We calculated the net spin moment per atom, formation energy and mean nearest-neighbour distance of 12 crystals of space group I-4m2 with PBE in VASP 6.6.1. The results are collected in the table below. The column with the mean atomic mass was not calculated. It is obtained from the formula of each crystal.

| crystal | net moment per atom (μB) | formation energy (eV/atom) | mean nearest-neighbour distance (Å) | mean atomic mass (u) |
|---|---|---|---|---|
| Li2FeNiO4 | 0.45 | -1.44 | 1.94 | 24 |
| TaFeO4 | 0.00 | -2.18 | 1.99 | 50 |
| NbMoO4 | 0.45 | -2.11 | 2.03 | 42 |
| La2ZnMo3O10 | 0.09 | -2.24 | 2.04 | 49 |
| LiFeSnO4 | 0.00 | -1.56 | 2.05 | 35 |
| ErFeNiSi2 | 0.53 | -0.68 | 2.43 | 68 |
| ErNiCuSi2 | 0.52 | -0.68 | 2.49 | 69 |
| CeCuAgGe2 | 0.16 | -0.41 | 2.67 | 91 |
| SmGa3Cu | 1.16 | -0.44 | 2.67 | 85 |
| MnAuSb | 0.00 | 0.02 | 2.79 | 125 |
| BaFeHgAs2 | 0.00 | -0.29 | 2.83 | 109 |
| CaFeCoBi2 | 0.89 | 0.03 | 2.83 | 115 |

Among these crystals, the formation energy ranges from -2.24 eV/atom for La2ZnMo3O10 to 0.03 eV/atom for CaFeCoBi2. In general, the formation energy is higher where the mean nearest-neighbour distance is larger, although there are exceptions.

La2ZnMo3O10 and Li2FeNiO4 do not follow this tendency. La2ZnMo3O10 has the larger mean nearest-neighbour distance (2.04 Å against 1.94 Å), but its formation energy is lower (-2.24 eV/atom against -1.44 eV/atom). The 5 crystals that contain oxygen have a mean formation energy of -1.91 eV/atom. The mean for the other crystals is -0.35 eV/atom.